Table of cohesive energies for crystals that contain lithium

The following table gives cohesive energies for 14 crystals that contain lithium, as calculated by VASP at the PBEsol level. Input structures: relaxed with r2SCAN. The mean atomic mass listed for each crystal follows directly from its formula.

```
crystal	mean atomic mass (u)	cohesive energy (eV/atom)
Li3Al2GaO6 (Cm)	20.0	5.29
LiGaO2 (R3m)	27.2	4.75
LiAlO2 (R3m)	16.5	5.56
LiCSN (R3m)	16.3	5.01
Li3Sb (I4/mmm)	35.6	2.69
Li3As (Fm-3m)	23.9	2.82
LiInTe2 (P3m1)	94.2	3.00
LiAlO2 (R-3m)	16.5	5.86
LiAlO2 (P4_12_12)	16.5	5.82
LiAlTe2 (P3m1)	72.3	3.37
LiAlS2 (I-42d)	24.5	4.34
LiBS2 (I-42d)	20.5	4.62
LiAlO2 (I-42d)	16.5	5.81
Li9SbAs2 (Immm)	27.8	2.77
```

The highest cohesive energy in the table is that of LiAlO2 (R-3m) (5.86 eV/atom), the lowest that of Li3Sb (2.69 eV/atom). Mean atomic mass and cohesive energy tend to move in opposite directions across the table. The tendency does not hold for LiAlO2 (R-3m) compared with LiCSN. Although LiAlO2 (R-3m) has the higher mean atomic mass (16.5 u, against 16.3 u for LiCSN), its cohesive energy of 5.86 eV/atom is higher than the 5.01 eV/atom of LiCSN. Mean cohesive energy: 5.51 eV/atom for the 6 crystals that contain oxygen, 3.58 eV/atom for the rest.